Calculated Fermi velocity and density of states near the Fermi level of crystals of space group Fd-3m

FLEUR calculations with PBE gave the Fermi velocity and density of states near the Fermi level of the 7 crystals of space group Fd-3m tabulated below. All calculations use structures relaxed earlier with PBEsol. Unlike the other columns, the mean atomic mass comes from the formula alone.

| crystal | mean Fermi velocity (×10⁵ m/s) | mean atomic mass (u) | DOS within 0.2 eV of the Fermi level (states/eV per atom) |
|---|---|---|---|
| MgAl | 9.972 | 26 | 0.421 |
| LiCd | 10.391 | 60 | 0.326 |
| NaAu | 7.515 | 110 | 0.310 |
| LiZn | 10.187 | 36 | 0.304 |
| NaIn | 7.431 | 69 | 0.234 |
| LiIn | 6.194 | 61 | 0.194 |
| LiAl | 5.498 | 17 | 0.176 |

Crystals with a higher Fermi velocity mostly have a higher density of states near the Fermi level. LiCd and MgAl run against the tendency. LiCd has the higher Fermi velocity, 10.391 ×10⁵ m/s against 9.972 ×10⁵ m/s, yet the lower density of states near the Fermi level, 0.326 states/eV per atom against 0.421 states/eV per atom. The highest density of states near the Fermi level belongs to MgAl (0.421 states/eV per atom), the lowest density of states near the Fermi level to LiAl (0.176 states/eV per atom). Crystals that contain lithium (4 in the table) average 0.250 states/eV per atom in density of states near the Fermi level, the remaining ones 0.322 states/eV per atom.